### In-plane Young's modulus and mean nearest-neighbour distance of sheets that contain selenium

We report in-plane Young's modulus and mean nearest-neighbour distance of 8 sheets that contain selenium, all computed with Stillinger-Weber using LAMMPS.

| crystal | in-plane Young's modulus (N/m) | mean nearest-neighbour distance (Å) |
|---|---|---|
| W2TeSe3 | 113.3 | 2.5415 |
| W3TeSe5 | 117.4 | 2.5350 |
| Mo3Se5S | 100.8 | 2.4838 |
| Mo2TeSe3 | 95.6 | 2.5586 |
| Mo2SeS3 | 96.7 | 2.4034 |
| W2MoSe6 | 117.8 | 2.5152 |
| Mo2Se3S | 99.5 | 2.4633 |
| Mo4Te4SeS3 | 78.3 | 2.5384 |

The in-plane Young's modulus ranges from 78.3 N/m for Mo4Te4SeS3 to 117.8 N/m for W2MoSe6. The in-plane Young's modulus appears unrelated to the mean nearest-neighbour distance within this set. The 3 crystals that contain tungsten have a mean in-plane Young's modulus of 116.2 N/m, against 94.2 N/m for the rest. Despite similar mean nearest-neighbour distances, 2.5350 Å and 2.5384 Å, the in-plane Young's modulus of W3TeSe5 (117.4 N/m) differs clearly from that of Mo4Te4SeS3 (78.3 N/m).